Maximum shift of a host atom and outward shift of the neighbours of point defects in crystals that contain aluminium

Calculations with PBE in VASP provide the maximum shift of a host atom and outward shift of the neighbours of the 14 point defects in crystals that contain aluminium compiled below.

```
crystal     crystal structure                                                defect  max. shift of a host atom (Å)  mean outward shift of neighbours (Å)
MgAl3B8                P6/mmm                          Mg vacancy, cell of 47 atoms                            0.0                                  0.01
Al2GaN3                Cmc2_1                   Al-on-Ga antisite, cell of 24 atoms                            0.1                                 -0.05
AlGa3O6                    Cm     Al-on-Ga antisite (site 3 of 3), cell of 30 atoms                            0.1                                 -0.07
HfNb3Al2C2               P3m1  Al vacancy (next to 6 Al and 6 Nb), cell of 31 atoms                            0.1                                 -0.02
AlIn2AsP2                P3m1                   Al-on-As antisite, cell of 24 atoms                            0.1                                  0.03
Al2Ru                  I4/mmm                          Al vacancy, cell of 26 atoms                            0.2                                 -0.02
Al2GaInSe6                 R3     In-on-Al antisite (site 2 of 2), cell of 40 atoms                            0.2                                  0.14
YScAlN3                  C2/m            Sc vacancy (site 1 of 2), cell of 35 atoms                            0.2                                  0.16
Al2Ga2BP5                 R3m      P-on-Ga antisite (site 2 of 2), cell of 30 atoms                            0.2                                  0.03
AlIn4As4P                 R3m            As vacancy (site 2 of 4), cell of 29 atoms                            0.4                                 -0.29
Al5Ni                    Cmmm            Al vacancy (site 1 of 3), cell of 35 atoms                            0.5                                 -0.06
Al5Sb2P3                  R3m            Sb vacancy (site 1 of 2), cell of 39 atoms                            0.6                                 -0.16
AlInSbP                   R3m                   Al-on-Sb antisite, cell of 28 atoms                            0.6                                 -0.06
AlGa2InO6                  Cm            O vacancy (next to 2 Al), cell of 29 atoms                            0.6                                  0.08
```

Sorting the crystals by outward shift of the neighbours does not produce any clear ordering in maximum shift of a host atom. With 0.16 Å, the Sc vacancy in YScAlN3 shows the largest outward shift of the neighbours of the crystals listed, whereas the As vacancy in AlIn4As4P shows the smallest outward shift of the neighbours, -0.29 Å.